Using SIESTA at the RPBE level, we calculated the band gap and volume per atom of 7 crystals that contain oxygen. The table summarizes the results. The column of mean atomic mass is derived from the formula alone.

| crystal | band gap (eV) | volume per atom (Å³) | mean atomic mass (u) |
|---|---|---|---|
| CoNiO2 (R-3m) | 0.000 | 9.611 | 37.41 |
| VZn4AlO8 (P2/m) | 0.813 | 10.794 | 33.39 |
| ZrTi2N2O (I4mm) | 0.000 | 10.934 | 38.50 |
| TiNbO4 (Cmmm) | 0.000 | 11.563 | 34.13 |
| MgSeO4 (Cmcm) | 2.221 | 13.429 | 27.88 |
| RbAlO2 (Fd-3m) | 3.450 | 17.242 | 36.11 |
| TiSiO4 (P321) | 3.444 | 19.457 | 23.32 |

In most cases, the band gap is larger where the volume per atom is larger. Compared with VZn4AlO8, TiNbO4 has a larger volume per atom, 11.563 Å³ against 10.794 Å³, and nevertheless a smaller band gap, 0.000 eV against 0.813 eV.